VASP was used with r2SCAN to calculate maximum atomic spin moment and gap between filled and empty levels. The calculations cover 15 gold-doped crystals. The table below gives the results.

```
crystal	crystal structure	defect	max. spin moment of an atom (μB)	gap between filled and empty levels (eV)
SiO2	rutile	Au-doped, cell of 48 atoms	0.5	0.93
Na2NiO2	Immm	Au-doped, cell of 35 atoms	0.4	0.87
Mg2ZnO3	P-6m2	Au-doped, cell of 48 atoms	0.5	0.83
Rb2PtCl4	P4/mmm	Au-doped, cell of 28 atoms	0.4	0.74
BaZr2SnO6	Pmm2	Au-doped, cell of 40 atoms	0.3	0.50
Mg2InSbN4	Pmn2_1	Au-doped, cell of 32 atoms	0.3	0.31
TiZn2O4	P4_322	Au-doped, cell of 28 atoms	0.5	0.20
Al2CdSe4	I-4	Au-doped, cell of 35 atoms	0.2	0.03
GaN	zinc blende	Au-doped, cell of 32 atoms	0.5	0.00
ZnGeO3	R-3	Au-doped, cell of 40 atoms	0.5	0.00
K4ZnAs2	R-3m	Au-doped, cell of 28 atoms	0.2	0.00
Mg3ZnO4	P3m1	Au-doped, cell of 32 atoms	0.4	0.00
NiCO3	R-3c	Au-doped, cell of 40 atoms	1.7	0.00
SiS2	I-42d	Au-doped, cell of 24 atoms	0.1	0.00
ZnAlGaO4	Imma	Au-doped, cell of 28 atoms	0.5	0.00
```

No clear tendency links the gap between filled and empty levels to the maximum atomic spin moment in these data.